The layer spacing, energy above the bulk and band gap of 12 sheets that contain sulfur were computed with the unnamed plane-wave code, using r2SCAN+D3(BJ)-ATM, and are shown in the following table.

| crystal | form | layer spacing (Å) | energy above the bulk (J/m²) | band gap (eV) |
|---|---|---|---|---|
| Li3AlGa2S6 | 2 layers | 5.159 | 0.25 | 2.824 |
| SnS2 | 2 layers | 6.010 | 0.23 | 1.923 |
| WS2 | 2 layers | 6.281 | 0.33 | 1.504 |
| ZrHfS4 | 3 layers | 5.907 | 0.27 | 1.453 |
| V2Pd3S8 | 3 layers | 6.520 | 0.41 | 1.328 |
| WSeS | 3 layers | 6.467 | 0.37 | 1.010 |
| NbReMoS6 | 2 layers | 6.251 | 0.32 | 0.867 |
| NbSnS4 | 3 layers | 5.810 | 0.29 | 0.000 |
| ReMoS4 | 3 layers | 6.190 | 0.34 | 0.000 |
| VWS4 | 2 layers | 6.090 | 0.37 | 0.000 |
| ZnIn2S4 | 2 layers | 12.453 | 0.60 | 0.000 |
| WTeS | 4 layers | 6.728 | 0.54 | 0.000 |

As a rule, the energy above the bulk is higher where the layer spacing is larger, though the rule is not strict. One exception is WS2. Its layer spacing is larger than that of VWS4 (6.281 Å against 6.090 Å), and still its energy above the bulk, at 0.33 J/m², is lower than that of VWS4, at 0.37 J/m².

Likewise, SnS2 does not follow the tendency when set beside NbSnS4. Although SnS2 has a larger layer spacing than NbSnS4 (6.010 Å and 5.810 Å), its energy above the bulk is lower, at 0.23 J/m² against 0.29 J/m² for NbSnS4. Of the crystals in the table, ZnIn2S4 has the largest layer spacing (12.453 Å) and Li3AlGa2S6 the smallest (5.159 Å).